# Results on Young's modulus, Poisson's ratio, Debye temperature and volume per atom for crystals of space group C2

For 12 crystals of space group C2, the Young's modulus, Poisson's ratio, Debye temperature and volume per atom have been calculated with PET-OMat-S, using UPET. The results are collected in the table below.

```
crystal       Young's modulus (GPa)  Poisson's ratio  elastic Debye temperature (K)  volume per atom (Å³)
ZrTiSi3Ge                    210.82             0.21                         537.12                 16.00
HfSiGe2O8                     34.30            -0.10                         277.19                 17.93
V2MnCdO7                      69.17             0.36                         346.45                 14.16
Cu2B2Te3S                    109.31             0.26                         331.09                 19.74
Al3GaFe2                     154.41             0.28                         462.91                 12.96
Li2In2SeS3                    42.61             0.30                         245.78                 24.20
CsRb3Ga4S8                    16.51             0.30                         151.83                 31.16
Ni3Pd3C2                     137.97             0.37                         345.41                 11.62
NaFeP2S7                      20.57             0.28                         215.93                 24.61
TaWSi2Ge2                    244.36             0.27                         408.56                 15.10
Zn4Te2SeS                     63.50             0.29                         247.77                 25.59
Al3Ga3In2As8                  84.87             0.26                         304.93                 25.10
```

- Of the crystals in the table, ZrTiSi3Ge has the highest Debye temperature, at 537.12 K, and CsRb3Ga4S8 the lowest, at 151.83 K.
- The table shows a tendency for Young's modulus and Debye temperature to increase together, though not without exceptions.
- Cu2B2Te3S and V2MnCdO7 form an exception: the higher Young's modulus belongs to Cu2B2Te3S (109.31 GPa, compared with 69.17 GPa), whereas its Debye temperature (331.09 K) is lower than that of V2MnCdO7 (346.45 K).
- Taking separately the 5 crystals that contain sulfur, one obtains a mean Debye temperature of 238.48 K. The other crystals give a mean of 383.22 K.

The present calculations do not address whether all of these crystals can be made. Certain of them exist only on paper.